## Calculated effective electron mass, minimum direct gap and refractive index of crystals that contain oxygen

Calculations with r2SCAN+D3(BJ) in the unnamed plane-wave code provide the effective electron mass, minimum direct gap and refractive index of 12 crystals that contain oxygen, which are set out in the table below. The crystal structures used in these calculations had previously been relaxed with r2SCAN. Unlike the other columns, the mean atomic mass is not calculated but simply follows from the formula of each crystal.

| crystal | electron mass (mₑ) | minimum direct gap (eV) | mean atomic mass (u) | long-wavelength refractive index |
|---|---|---|---|---|
| NbIn2SbO8 (Cm) | 0.38 | 2.791 | 47.69 | 1.999 |
| ScInO3 (Cm) | 0.35 | 3.158 | 41.55 | 2.070 |
| Al2GaInO6 (Cm) | 0.31 | 3.215 | 33.45 | 1.899 |
| Ca2AuBrO2 (R-3m) | 0.56 | 3.251 | 64.84 | 2.007 |
| NbGa2SbO8 (Cm) | 0.45 | 3.439 | 40.18 | 1.998 |
| YAl2InO6 (Cm) | 0.35 | 3.452 | 35.37 | 1.923 |
| LaMg2TaO6 (C2/m) | 0.62 | 3.772 | 46.45 | 1.968 |
| ScAl2InO6 (Cm) | 0.38 | 4.022 | 30.97 | 1.926 |
| Ca2LaTaO6 (C2/m) | 0.81 | 4.157 | 49.60 | 2.030 |
| Sc2TaNbO8 (P2) | 2.11 | 4.185 | 40.98 | 2.197 |
| Al3InO6 (R-3) | 0.39 | 4.698 | 29.18 | 1.804 |
| LuYAl2O6 (Imm2) | 0.80 | 5.133 | 41.38 | 1.979 |

As a rough tendency, rather than a strict rule, the mean atomic mass is higher for those crystals whose refractive index is higher. The comparison between Sc2TaNbO8 and NbIn2SbO8 does not fit this picture. The refractive index of Sc2TaNbO8 is 2.197, higher than the 1.999 of NbIn2SbO8, but the mean atomic mass of Sc2TaNbO8 is lower, at 40.98 u compared with 47.69 u. Likewise, ScInO3 has a higher refractive index than Ca2AuBrO2, with 2.070 as opposed to 2.007, but its mean atomic mass is lower: 41.55 u for ScInO3 and 64.84 u for Ca2AuBrO2.